## Calculated maximum atomic spin moment and gap between filled and empty levels of point defects in crystals that contain aluminium

Listed below are 10 point defects in crystals that contain aluminium with their maximum atomic spin moment and gap between filled and empty levels, as computed with HSE06 in VASP. Structural relaxation preceded these calculations and was performed with LDA.

| crystal | crystal structure | defect | max. spin moment of an atom (μB) | gap between filled and empty levels (eV) |
|---|---|---|---|---|
| AlSb | zinc blende | Al-on-Sb antisite, cell of 32 atoms | 0.12 | 0.0 |
| GaAl3N4 | P3m1 | Al vacancy (site 2 of 3), cell of 31 atoms | 0.55 | 1.0 |
| AlBN2 | – | Zn-doped, sheet, cell of 32 atoms | 0.27 | 0.8 |
| AlB3As2P2 | R3m | Al-on-As antisite (3-fold site), cell of 32 atoms | 0.00 | 0.0 |
| Al2O3 | R-3c | Zn-doped, cell of 40 atoms | 0.13 | 0.6 |
| ScAl5N6 | R3 | N vacancy (site 2 of 4), cell of 23 atoms | 0.28 | 0.6 |
| Sc2AlInN4 | P2/m | Mn-doped, −0.5% biaxial strain in the (001) plane, cell of 32 atoms | 2.04 | 1.5 |
| Al2AsP | R3m | P vacancy, cell of 51 atoms | 0.05 | 0.2 |
| Al2CdTe4 | I-4 | Sb-doped, cell of 35 atoms | 0.22 | 0.8 |
| Al5InN6 | P3m1 | 5.56% C | 0.30 | 0.0 |

Among the crystals, the 5 that contain nitrogen average 0.8 eV in gap between filled and empty levels, against 0.3 eV for the remainder. In general, the maximum atomic spin moment is larger where the gap between filled and empty levels is larger. Zn-doped Al2O3 and Al5InN6 with 5.56% C are one exception. Zn-doped Al2O3 has the larger gap between filled and empty levels of the two, 0.6 eV compared with 0.0 eV, while its maximum atomic spin moment, 0.13 μB, is smaller than that of Al5InN6 with 5.56% C, 0.30 μB. The tendency is also not followed by Sb-doped Al2CdTe4 relative to the N vacancy in ScAl5N6: with a larger gap between filled and empty levels (0.8 eV as opposed to 0.6 eV), Sb-doped Al2CdTe4 has a smaller maximum atomic spin moment (0.22 μB as opposed to 0.28 μB).